This section collects density of states near the Fermi level and outward shift of the neighbours for 6 point defects in crystals that contain carbon. All values are my own PBEsol results from GPAW.

```
crystal  crystal structure                                                                     defect  DOS within 0.4 eV of the Fermi level (states/eV per atom)  mean outward shift of neighbours (Å)
Ge3C                  P3m1                                 Ge vacancy (site 5 of 6), cell of 31 atoms                                                       0.22                                 0.106
SiGeC                 P3m1                           C-on-Ge antisite (next to 4 C), cell of 24 atoms                                                       0.22                                -0.374
SiC                 I4/mmm  Si-on-C antisite, +2% biaxial strain in the (001) plane, cell of 32 atoms                                                       0.15                                 0.176
Si4Ge3C                R3m                          Ge-on-Si antisite (site 3 of 4), cell of 32 atoms                                                       0.11                                 0.044
SnGeSiC               P3m1                                        Sn-on-Ge antisite, cell of 36 atoms                                                       0.11                                 0.109
BAsC2                 Pmm2   C-on-B antisite, +1% biaxial strain in the (100) plane, cell of 32 atoms                                                       0.08                                -0.063
```

There is no evident tendency linking density of states near the Fermi level and outward shift of the neighbours among these entries.